## Calculated maximum shift of a host atom and defect formation energy for point defects in crystals that contain titanium

Below are 12 point defects in crystals that contain titanium. For each, maximum shift of a host atom and defect formation energy were computed with PET-MAD-S 1.6 in UPET.

```
crystal,crystal structure,defect,max. shift of a host atom (Å),defect formation energy (eV)
ZrHfTi2N4,Pmmm,"Hf-on-Zr antisite, cell of 32 atoms",0.02,-0.1
Ti2SnCN2,P3m1,"Sn-on-Ti antisite (next to 6 N), cell of 24 atoms",0.06,5.9
Zr2HfTiN4,P2/m,"Ti-on-Hf antisite, cell of 32 atoms",0.06,0.1
Ti8N5,P-4m2,"N vacancy (site 3 of 4), cell of 25 atoms",0.06,0.4
ZrTi4N5,C2/m,"N vacancy (next to 6 Ti), cell of 29 atoms",0.07,2.8
ZrTiPTe2,–,"Te vacancy (next to 2 Ti and 1 Zr), sheet, cell of 19 atoms",0.25,2.0
Ti3Al2Mo,P-3m1,"Mo-on-Al antisite, cell of 54 atoms",0.25,0.1
Ti3NbO8,Cmmm,"Ti vacancy (site 1 of 2), cell of 23 atoms",0.26,10.7
Ti2P,P-62m,"Ti-on-P antisite (site 1 of 2), cell of 27 atoms",0.34,6.4
Ti3AlN4,P3m1,"Al vacancy, cell of 31 atoms",0.88,3.1
ZrHfTiN3,P3m1,"C interstitial, cell of 25 atoms",1.24,4.0
TiMoN,P31m,"Mo interstitial, cell of 28 atoms",2.00,6.4
```

The defect formation energy ranges from -0.1 eV for the Hf-on-Zr antisite in ZrHfTi2N4 to 10.7 eV for the Ti vacancy in Ti3NbO8. Sort the rows by maximum shift of a host atom, and the defect formation energy mostly rises along with it.

One exception is the Te vacancy in ZrTiPTe2. Its maximum shift of a host atom is larger than that of the Sn-on-Ti antisite in Ti2SnCN2, 0.25 Å against 0.06 Å. Yet its defect formation energy is lower, 2.0 eV against 5.9 eV. Split the table. The 5 crystals that contain zirconium average 1.8 eV in defect formation energy, the remaining ones 4.7 eV. Neutral defects only. Each energy assumes atoms are exchanged with the pure elements.